### Data on point defects in crystals that contain iridium: maximum shift of a host atom and defect formation energy

For 10 point defects in crystals that contain iridium, the maximum shift of a host atom and defect formation energy given here were obtained from PET-OMat-S calculations carried out with UPET.

| crystal | crystal structure | defect | max. shift of a host atom (Å) | defect formation energy (eV) |
|---|---|---|---|---|
| CoIrSi4 | R-3m | Co interstitial, cell of 25 atoms | 0.094 | -0.48 |
| IrO2 | P4_2/mnm | B interstitial, cell of 25 atoms | 0.332 | -0.03 |
| Pt7Ir | Cmmm | Pt vacancy (site 2 of 3), cell of 31 atoms | 0.094 | 0.73 |
| IrSi2 | fluorite | N interstitial, cell of 49 atoms | 0.602 | 1.45 |
| Co2Ir | Immm | Co vacancy, +4.5% biaxial strain in the (010) plane, cell of 23 atoms | 0.183 | 1.54 |
| Ti2PdIrSi4 | Pm | Ir vacancy, cell of 31 atoms | 0.874 | 1.65 |
| IrBiO4 | C2/c | Ir-on-Bi antisite, cell of 36 atoms | 0.371 | 2.93 |
| YIr2Si2 | P4/nmm | Y-on-Ir antisite (5-fold site), cell of 30 atoms | 0.412 | 3.47 |
| Lu2AgIrBi2 | R3m | Lu-on-Ir antisite, cell of 24 atoms | 0.382 | 3.68 |
| Ir | hcp | Ir interstitial, cell of 37 atoms | 1.113 | 8.93 |

In general, a higher defect formation energy goes along with a larger maximum shift of a host atom in this set. The Ir-on-Bi antisite in IrBiO4 and the N interstitial in IrSi2 go against this: the Ir-on-Bi antisite in IrBiO4 has the higher defect formation energy of the two (2.93 eV against 1.45 eV), yet its maximum shift of a host atom is smaller (0.371 Å against 0.602 Å).

The energies listed are for neutral defects, where atoms are exchanged with the pure elements.